## Calculated longitudinal speed of sound and maximum zone-centre phonon frequency without LO shift for crystals that contain silicon

This table gathers calculated longitudinal speed of sound and maximum zone-centre phonon frequency without LO shift for 10 crystals that contain silicon. The calculations were done in VASP with r2SCAN.

```
crystal             longitudinal speed of sound (km/s)  max. phonon at Γ, no LO shift (cm⁻¹)
NbSi (Cmcm)                                       7.18                                 461.8
Si7C (P-4m2)                                      9.29                                 589.7
SiGe (Pmma)                                       6.60                                 487.0
CrSi2 (P6_222)                                    9.39                                 491.2
IrSi2 (fluorite)                                  5.09                                 313.6
Ca3SiSe (Imma)                                    4.70                                 286.5
Si3GeO8 (Cmmm)                                   10.85                                 933.3
Ni3Si (Cu3Au type)                                6.95                                 339.0
SiCO4 (F-43m)                                    11.65                                1328.7
NbPtSi (Pnma)                                     5.55                                 425.0
```

Crystals with a higher maximum zone-centre phonon frequency without LO shift mostly have a higher longitudinal speed of sound as well. Not every pair fits. Si7C has a maximum zone-centre phonon frequency without LO shift of 589.7 cm⁻¹ and CrSi2 one of 491.2 cm⁻¹, so the maximum zone-centre phonon frequency without LO shift of Si7C is higher, but the longitudinal speed of sound of Si7C is lower: 9.29 km/s, compared with 9.39 km/s for CrSi2.

The highest maximum zone-centre phonon frequency without LO shift belongs to SiCO4 (1328.7 cm⁻¹). The lowest maximum zone-centre phonon frequency without LO shift belongs to Ca3SiSe (286.5 cm⁻¹). SiGe and CrSi2 have nearly the same maximum zone-centre phonon frequency without LO shift (487.0 cm⁻¹ and 491.2 cm⁻¹) but clearly different longitudinal speeds of sound: 6.60 km/s and 9.39 km/s.